For this screening we calculated the formation energy and band gap of 9 crystals of space group P31m using PBEsol as implemented in Quantum ESPRESSO, and the results are collected in the table. Mean atomic masses are included for reference. They come from the formulas, not from the calculations.

<table>
<tr><th>crystal</th><th>mean atomic mass (u)</th><th>formation energy (eV/atom)</th><th>band gap (eV)</th></tr>
<tr><td>AlGa5N6</td><td>38.3</td><td>−0.7558</td><td>2.26</td></tr>
<tr><td>Ga3InSb2N6</td><td>54.3</td><td>0.0486</td><td>0.00</td></tr>
<tr><td>Al3GaB2As6</td><td>51.8</td><td>−0.1337</td><td>0.53</td></tr>
<tr><td>AlGa5P6</td><td>46.8</td><td>−0.4271</td><td>1.39</td></tr>
<tr><td>W5MoSi3C3</td><td>94.6</td><td>−0.0780</td><td>0.00</td></tr>
<tr><td>TaWCN</td><td>97.7</td><td>−0.7028</td><td>0.00</td></tr>
<tr><td>Ga5InAs6</td><td>76.1</td><td>−0.2788</td><td>0.18</td></tr>
<tr><td>WMoSiC</td><td>80.0</td><td>−0.1194</td><td>0.00</td></tr>
<tr><td>AlGa5As6</td><td>68.8</td><td>−0.3229</td><td>0.57</td></tr>
</table>

The band gap and the mean atomic mass pull in opposite directions. A larger band gap usually means a lower mean atomic mass. Compare Ga5InAs6 with Ga3InSb2N6: the band gap is larger for Ga5InAs6 (0.18 eV against 0.00 eV), while the mean atomic mass is higher (76.1 u against 54.3 u). The mean band gap is 1.19 eV among the 4 crystals that contain aluminium and 0.04 eV among the rest. A clean group trend shows up in AlGa5N6 2.26 eV, AlGa5P6 1.39 eV, AlGa5As6 0.57 eV. As one element moves down its group, the band gap goes down each time. Not every crystal here is known to be makeable. Calculations of this kind can't settle that, and some exist only on paper.